Here are 13 films with (001) faces, each with its surface energy and mean nearest-neighbour distance as calculated with SevenNet-0 in SevenNet 0.13.0.

```
crystal      crystal structure    film  surface energy (J/m²)  mean nearest-neighbour distance (Å)
Nb(001)                    bcc  13.2 Å                  2.635                                 2.83
Co(001)                  Fd-3m   6.0 Å                  2.285                                 2.34
TiSi(001)                 Pnma   7.4 Å                  2.024                                 2.47
Ta(001)                    bcc   5.0 Å                  2.534                                 2.79
RhRu2(001)                C2/m  12.3 Å                  2.282                                 2.61
ScS(001)             rock salt  10.3 Å                  0.468                                 2.55
Pd(001)                    fcc   7.9 Å                  1.267                                 2.72
ZrC(001)             rock salt  14.0 Å                  1.683                                 2.31
SnAs(001)            rock salt  11.4 Å                  0.178                                 2.78
YSb(001)             rock salt  12.2 Å                  0.525                                 3.06
HfTiO4(001)               P2/c   5.1 Å                  1.022                                 1.93
LaInO3(001)               Pnma   5.8 Å                  0.832                                 2.14
In2O3(001)                C2/m  13.2 Å                  0.694                                 2.15
```

By surface energy, Nb(001) comes out on top with 2.635 J/m² and SnAs(001) at the bottom with 0.178 J/m². There is no obvious link between the mean nearest-neighbour distance and the surface energy here.